Runs in UPET with PET-OMAD-S gave the formation energy, Grüneisen parameter and transverse speed of sound of the 16 crystals of two elements listed in the table.

```
crystal              formation energy (eV/atom)  Grüneisen parameter at 300 K  transverse speed of sound (km/s)
SrS (rock salt)                         -2.2078                         1.494                               2.9
MgS (zinc blende)                       -1.4199                         0.535                               2.9
VP (NiAs type)                          -0.9170                         1.483                               4.8
PtP2 (Pa-3)                             -0.7801                         1.246                               3.3
ScAl3 (Cu3Au type)                      -0.4688                         1.692                               4.5
Na3As (P6_3/mmc)                        -0.4015                         1.015                               2.4
NbSb2 (C2/m)                            -0.3254                         1.308                               2.8
IrSn2 (fluorite)                        -0.3136                         1.839                               1.8
NaAu2 (cubic Laves)                     -0.3083                         1.581                               1.6
NbMo2 (I4/mmm)                          -0.1000                         1.489                               2.8
AuPd3 (Cu3Au type)                      -0.0509                         2.231                               1.7
NbMo3 (Cmmm)                            -0.0370                         1.500                               2.8
Rh3Ir (Cu3Au type)                      -0.0080                         2.263                               3.6
Cu2As (P4/nmm)                           0.0114                         2.153                               1.9
Nb3V (Fm-3m)                             0.0468                         1.644                               1.5
KW3 (Fm-3m)                              1.7094                         2.249                               1.6
```

The Grüneisen parameter ranged from 0.535 for MgS up to 2.263 for Rh3Ir. In most cases, a crystal with a higher formation energy also showed a larger Grüneisen parameter. Against this tendency, the Grüneisen parameter of Na3As (1.015) was smaller than that of SrS (1.494), even though Na3As had the higher formation energy (-0.4015 eV/atom against -2.2078 eV/atom).